Calculated substitution energy, distance to the site's neighbours and change in volume per atom of lead-doped crystals that contain tellurium

The following table summarises the substitution energy, distance to the site's neighbours and change in volume per atom of 7 lead-doped crystals that contain tellurium, each calculated with HSE06 as implemented in the unnamed plane-wave code.

```
crystal	crystal structure	defect	substitution energy (eV)	mean distance to neighbours (Å)	change in volume (%)
Ag2SiTe3	Cmc2_1	Pb-doped, cell of 36 atoms	0.95	3.16	1.87
InTe	rock salt	Pb-doped, cell of 32 atoms	-0.01	3.17	1.03
Zn2AlCuTe4	I-42m	Pb-doped, cell of 40 atoms	1.74	2.97	2.08
Ga2Te5	I4/m	Pb-doped, cell of 56 atoms	1.18	2.99	1.23
Sc6TeO12	R-3	Pb-doped, cell of 38 atoms	8.67	2.30	2.46
La4InTe3	I4/mmm	Pb-doped, cell of 32 atoms	-0.65	3.25	0.17
GaInTe2	I4/mcm	Pb-doped, cell of 32 atoms	0.39	3.54	-0.68
```

The substitution energy ranges from -0.65 eV for Pb-doped La4InTe3 to 8.67 eV for Pb-doped Sc6TeO12. Looking down the table, one sees that the distance to the site's neighbours mostly runs opposite to the substitution energy: crystals with a higher substitution energy usually have a smaller distance to the site's neighbours.

The trend does not hold for Pb-doped GaInTe2 and Pb-doped InTe. Although Pb-doped GaInTe2 has the higher substitution energy of the two (0.39 eV against -0.01 eV), its distance to the site's neighbours is larger than that of Pb-doped InTe (3.54 Å against 3.17 Å). If the table is split into the 3 crystals that contain indium and the others, the mean substitution energy is -0.09 eV for the first group and 3.13 eV for the second. The energies listed are for neutral defects, where atoms are exchanged with the pure elements.